### Crystals of space group P-42m: shear modulus and lattice parameter a

For 18 crystals of space group P-42m, the shear modulus and lattice parameter a were computed at the PET-MAD-S 1.6 level with UPET. The table gives the results.

```
crystal       shear modulus (GPa)  a (Å)
Na2CuAgI4                    2.40  6.510
NaCuAg2I4                    4.41  6.611
Y4P2SeS2                     9.52  6.486
Tl5CuSe8                    14.80  5.953
Mg5Cd3S8                    18.89  5.744
TaNbCu6Te8                  19.22  5.960
TiSi2Ge4Sn                  21.85  5.603
In4SbAs2P                   23.69  6.171
MgZn2CdSe2S2                23.91  5.689
MgZn2CdS4                   24.86  5.551
In4SbAsP2                   25.22  6.103
In4AsP2N                    29.33  5.730
Si14GeSn                    50.55  5.526
Al2GaBAs4                   53.35  5.447
AlGaB2As4                   66.49  5.173
YTi2AlN4                    71.95  4.692
YGa6InN8                    77.63  4.657
ScGa6InN8                   87.02  4.609
```

The shear modulus and the lattice parameter a tend to move in opposite directions. Where the shear modulus is higher, the lattice parameter a is mostly smaller. Compare In4SbAsP2 and TiSi2Ge4Sn: the shear modulus is 25.22 GPa for In4SbAsP2 and 21.85 GPa for TiSi2Ge4Sn, while the lattice parameter a is 6.103 Å and 5.603 Å. Against the tendency, the lattice parameter a of In4SbAsP2 is larger. At the top of the shear modulus range stands ScGa6InN8 with 87.02 GPa. At the bottom stands Na2CuAgI4 with 2.40 GPa.

It remains open from these calculations whether all of the crystals can be made, since some exist only on paper.